Covered here: 13 carbon vacancies, each with its outward shift of the neighbours, defect formation energy and maximum shift of a host atom as calculated by PET-OMat-S in UPET.

| crystal | crystal structure | defect | mean outward shift of neighbours (Å) | defect formation energy (eV) | max. shift of a host atom (Å) |
|---|---|---|---|---|---|
| CaH2CClO3 | C2/m | C vacancy, cell of 31 atoms | −0.55 | 3.1 | 1.26 |
| Ti3WC2 | Ima2 | C vacancy (next to 4 Ti and 2 W), cell of 23 atoms | 0.00 | 2.5 | 0.06 |
| TiSi3C4 | R3m | C vacancy (site 1 of 4), cell of 31 atoms | 0.01 | 1.6 | 0.17 |
| WMo2C3 | P-6m2 | C vacancy (next to 6 Mo), cell of 23 atoms | 0.02 | 2.4 | 0.03 |
| Nb3CN2 | R32 | C vacancy, cell of 23 atoms | 0.02 | 2.0 | 0.02 |
| Ta3CN2 | R32 | C vacancy, cell of 23 atoms | 0.02 | 2.5 | 0.02 |
| TaNbC2 | P-6m2 | C vacancy (next to 2 Nb and 3 Ta), cell of 47 atoms | 0.02 | 1.6 | 0.08 |
| Zr2Ta5C7 | C2/m | C vacancy (site 1 of 4), cell of 27 atoms | 0.08 | 0.6 | 0.12 |
| HfC | rock salt | C vacancy, cell of 31 atoms | 0.09 | −0.8 | 0.09 |
| Hf3TiNbC5 | R3m | C vacancy (site 4 of 5), cell of 29 atoms | 0.09 | 1.0 | 0.10 |
| Zr3Ta2C5 | R-3m | C vacancy (site 2 of 3), cell of 29 atoms | 0.11 | 0.8 | 0.15 |
| SiC4 | R3m | C vacancy (site 7 of 8), cell of 39 atoms | 0.11 | 1.5 | 0.11 |
| Y2CS | R-3m | C vacancy, cell of 27 atoms | 0.14 | 0.8 | 0.14 |

At 0.14 Å, the outward shift of the neighbours of the C vacancy in Y2CS is the largest listed. The C vacancy in CaH2CClO3 sits at the other end with −0.55 Å. As a rule, though not always, the entries with a larger outward shift of the neighbours show a lower defect formation energy. For the C vacancy in SiC4 (outward shift of the neighbours 0.11 Å, defect formation energy 1.5 eV) and the C vacancy in Zr2Ta5C7 (outward shift of the neighbours 0.08 Å, defect formation energy 0.6 eV), the tendency fails: the larger outward shift of the neighbours belongs to the C vacancy in SiC4, yet its defect formation energy is higher. The C vacancy in WMo2C3 is another exception: its outward shift of the neighbours is larger than that of the C vacancy in TiSi3C4 (0.02 Å vs. 0.01 Å), yet its defect formation energy is higher (2.4 eV vs. 1.6 eV). Defect energies here are for neutral defects, with atoms exchanged with the pure elements.